# Minimum direct gaps computed for crystals that contain tungsten

The table listed the minimum direct gaps of 9 crystals that contain tungsten, calculated with HSE06 in VASP. The crystal structures had been relaxed beforehand with PBEsol. Mean atomic masses were taken from the composition given by each formula and were not part of the calculated results.

\begin{tabular}{lrrr}
\hline
crystal & structure & mean atomic mass (u) & minimum direct gap (eV) \\
\hline
WSe3 & P4/mbm & 105.2 & 1.3 \\
Ba2ZnWO6 & Fm-3m & 62.0 & 4.4 \\
WSb2O6 & Aea2 & 58.2 & 1.9 \\
WO3 & Pbcm & 58.0 & 2.3 \\
InCuW2O8 & C2/c & 56.2 & 1.5 \\
WMoO6 & P2\_1 & 47.0 & 2.4 \\
WMoO6 & P4mm & 47.0 & 1.1 \\
WMoO6 & Fm-3m & 47.0 & 1.1 \\
ZrWMoO8 & Cm & 45.4 & 4.3 \\
\hline
\end{tabular}

Sorting the crystals by mean atomic mass left their values of minimum direct gap without any clear pattern. Calculations of this kind did not show whether all of these crystals can be made, and some of them exist only on paper.